### Crystals of space group P4mm and their calculated lattice parameter a and band gap

For 7 crystals of space group P4mm, the lattice parameter a and band gap were obtained from r2SCAN+D3(BJ) calculations carried out in VASP 6.6.1, and the results are compiled below. Unlike the other quantities, the mean atomic mass is fixed by the chemical formula and requires no calculation.

| crystal | a (Å) | mean atomic mass (u) | band gap (eV) |
|---|---|---|---|
| MgTiO3 | 3.685 | 24 | 3.4 |
| MgSnO3 | 3.719 | 38 | 2.0 |
| MgTiS3 | 4.687 | 34 | 1.2 |
| MgTiSe3 | 4.942 | 62 | 0.9 |
| ZnSn5O6 | 3.819 | 63 | 0.6 |
| CuSnO2 | 3.793 | 54 | 0.0 |
| CuSn5O6 | 3.800 | 63 | 0.0 |

A higher mean atomic mass is generally accompanied by a smaller band gap, although the trend is not strict. This tendency is not followed by ZnSn5O6 and CuSnO2. Although the mean atomic mass of ZnSn5O6 is higher (63 u against 54 u), its band gap of 0.6 eV is larger than the 0.0 eV of CuSnO2. A mean band gap of 1.9 eV is found for the 4 crystals that contain magnesium, and of 0.2 eV for the others.